## Crystals that contain selenium, band gap, density and mean nearest-neighbour distance

For 12 crystals that contain selenium, the table gives the band gap, density and mean nearest-neighbour distance as calculated with LDA in GPAW. The mean atomic mass comes from the formula alone, not from the calculations.

| crystal | structure | mean atomic mass (u) | band gap (eV) | density (g/cm³) | mean nearest-neighbour distance (Å) |
|---|---|---|---|---|---|
| InCuSeS | I2_12_12_1 | 72.3 | 0.0 | 5.551 | 2.3388 |
| ZnSe2 | P6_3/mmc | 74.4 | 0.0 | 6.396 | 2.5459 |
| Mg3PbSe4 | Pm-3m | 74.5 | 0.0 | 5.582 | 2.8090 |
| TiMoSe2S2 | P3m1 | 61.0 | 0.0 | 5.491 | 2.4268 |
| NbSeS | R3m | 68.0 | 0.0 | 5.883 | 2.4813 |
| GeBi2Se4 | I-4m2 | 115.2 | 0.0 | 7.313 | 2.7946 |
| HgPbSeS | P3m1 | 129.7 | 0.3 | 7.046 | 2.6185 |
| Al5CuSe8 | F-43m | 59.3 | 0.7 | 4.878 | 2.4111 |
| WMoSe4 | P-3m1 | 99.3 | 0.7 | 8.502 | 2.5042 |
| ZnCd3Se2S2 | Cmm2 | 78.1 | 0.8 | 5.436 | 2.4098 |
| Bi2Se3 | Pnma | 131.0 | 0.8 | 8.224 | 2.7846 |
| Zn3CdSe4 | Cm | 78.1 | 0.9 | 5.683 | 2.4307 |

In most cases, a crystal whose mean nearest-neighbour distance is larger also has a higher density. Mg3PbSe4 and WMoSe4 run against this tendency. Mg3PbSe4 has the larger mean nearest-neighbour distance, 2.8090 Å against 2.5042 Å, but its density, 5.582 g/cm³, is lower than the 8.502 g/cm³ of WMoSe4. Compare Mg3PbSe4 and GeBi2Se4: mean nearest-neighbour distance 2.8090 Å and 2.7946 Å, density 5.582 g/cm³ and 7.313 g/cm³. The first pair is close, the second is not.